## Calculation record: minimum direct gaps of crystals of space group Pmm2

Listed below are 17 crystals of space group Pmm2 with their minimum direct gaps, calculated in ABINIT at the PBE level. The structures used here come from a prior relaxation with PBEsol. The mean atomic mass is taken from the formula, not calculated.

```
crystal      mean atomic mass (u)  minimum direct gap (eV)
BaHf2PbO6                    79.8                     3.74
ZnCdSeS                      72.2                     1.01
KHf2BiO6                     70.1                     3.47
Al2In4As3P3                  69.2                     0.71
TiSnPb2O6                    67.7                     2.19
MgCdSeS                      61.9                     1.71
AlInAsP                      61.9                     1.10
Ti2GaTlS6                    56.2                     0.47
Ba2TiSnO6                    53.7                     2.55
BaSrZr2O6                    50.3                     3.57
Sr2HfTiO6                    49.8                     2.82
K2TaNbO6                     44.8                     2.08
Sr2TiSnO6                    43.8                     2.84
Nb2O5                        38.0                     2.15
MgGa2GeN4                    36.6                     1.08
Si7Ge                        33.7                     0.66
Sc7GaN8                      31.0                     2.41
```

BaHf2PbO6 shows the largest minimum direct gap in the table, 3.74 eV. The smallest minimum direct gap, 0.47 eV, belongs to Ti2GaTlS6. The table shows no clear relation between the minimum direct gap and the mean atomic mass.